**Table of bulk modulus, formation energy and mean nearest-neighbour distance for crystals of space group C2/c**

In the unnamed code, we ran PBE calculations on 15 crystals of space group C2/c. The table holds the resulting bulk modulus, formation energy and mean nearest-neighbour distance.

| crystal | bulk modulus (GPa) | formation energy (eV/atom) | mean nearest-neighbour distance (Å) |
|---|---|---|---|
| Sr2Ca | 13 | 0.013 | 4.0886 |
| SrCa2 | 15 | 0.014 | 3.9883 |
| Zr2PtSnS8 | 34 | −0.896 | 2.4814 |
| Cr2F5 | 42 | −2.463 | 1.9372 |
| BaNaCuO2 | 45 | −1.544 | 2.0734 |
| NaLiAg2O2 | 54 | −0.847 | 2.1105 |
| BaCuAgO2 | 60 | −1.257 | 2.0410 |
| Ba2MnO3 | 69 | −2.188 | 2.2440 |
| ScNbO4 | 146 | −3.036 | 1.9363 |
| YTaO4 | 146 | −3.257 | 1.9714 |
| ScTaO4 | 150 | −3.124 | 1.9502 |
| YScGaN3 | 168 | −1.071 | 2.1938 |
| YScAlN3 | 180 | −1.385 | 2.1453 |
| ScGaInN3 | 181 | −0.440 | 2.1852 |
| ScAlGaN3 | 209 | −0.949 | 2.0833 |

As a tendency, a crystal with a larger mean nearest-neighbour distance also has a higher formation energy. Not every pair fits. Take Ba2MnO3 (mean nearest-neighbour distance 2.2440 Å, formation energy −2.188 eV/atom) and ScAlGaN3 (mean nearest-neighbour distance 2.0833 Å, formation energy −0.949 eV/atom): Ba2MnO3 has the larger mean nearest-neighbour distance, yet its formation energy is lower. The largest mean nearest-neighbour distance in the table belongs to Sr2Ca and the smallest mean nearest-neighbour distance to ScNbO4.